We calculated the electron affinity, ionisation energy and minimum direct gap of 6 films that contain sulfur with PBEsol, using SIESTA, and list them in the following table. Before the property calculations, each structure was relaxed with LDA.

\begin{tabular}{lrrrrr}
\hline
crystal & crystal structure & film & electron affinity (eV) & ionisation energy (eV) & minimum direct gap (eV) \\
\hline
MgS(10-10) & P6\_3mc & 3.4 Å & 2.2 & 6.01 & 3.86 \\
Zn3SeS2(100) & Imm2 & 3.8 Å & 2.7 & 6.05 & 3.30 \\
MgZn2S3(010) & Cc & 5.7 Å & 2.8 & 5.68 & 2.99 \\
Pb2SeS(010) & C2/m & 4.2 Å & 3.1 & 4.67 & 1.69 \\
ZrSnS4(110) & Imma & 5.1 Å & 4.9 & 5.79 & 0.99 \\
Au4S3O3(100) & C2 & 8.6 Å & 5.6 & 5.89 & 0.32 \\
\hline
\end{tabular}

The minimum direct gap is largest for MgS(10-10), at 3.86 eV, and smallest for Au4S3O3(100), at 0.32 eV. The ranking by electron affinity is the exact reverse of the ranking by minimum direct gap, without exception.